### Summary of minimum optical phonon frequency, mean nearest-neighbour distance and lattice parameter c in crystals of the WC type

For 11 crystals of the WC type, we calculated the minimum optical phonon frequency, mean nearest-neighbour distance and lattice parameter c with PET-OMat-S, using UPET 0.3.1, and collect the results here.

| crystal | min. optical phonon at Γ (cm⁻¹) | mean nearest-neighbour distance (Å) | c (Å) |
|---|---|---|---|
| ErSc | 101.3 | 3.343 | 5.366 |
| NbAl | 203.5 | 2.869 | 4.612 |
| PtMo | 142.6 | 2.776 | 4.499 |
| LiPt | 191.3 | 2.638 | 4.201 |
| ZnPt | 108.6 | 2.673 | 4.193 |
| AlPt | 191.6 | 2.620 | 3.946 |
| TiSe | 264.3 | 2.609 | 3.411 |
| VSe | 243.4 | 2.540 | 3.308 |
| NbN | 520.4 | 2.247 | 2.894 |
| TaN | 501.4 | 2.238 | 2.890 |
| VN | 569.4 | 2.063 | 2.648 |

Of all entries, ErSc has the largest mean nearest-neighbour distance, at 3.343 Å, and VN the smallest, at 2.063 Å. Looking across the table, mean nearest-neighbour distance and lattice parameter c mostly move together, a larger mean nearest-neighbour distance usually meaning a larger lattice parameter c. Compare ZnPt and LiPt: ZnPt has the larger mean nearest-neighbour distance, 2.673 Å against 2.638 Å, yet its lattice parameter c of 4.193 Å is smaller than the 4.201 Å found for LiPt. Down the group, the mean nearest-neighbour distance does not change in one direction: VN 2.063 Å, NbN 2.247 Å, TaN 2.238 Å.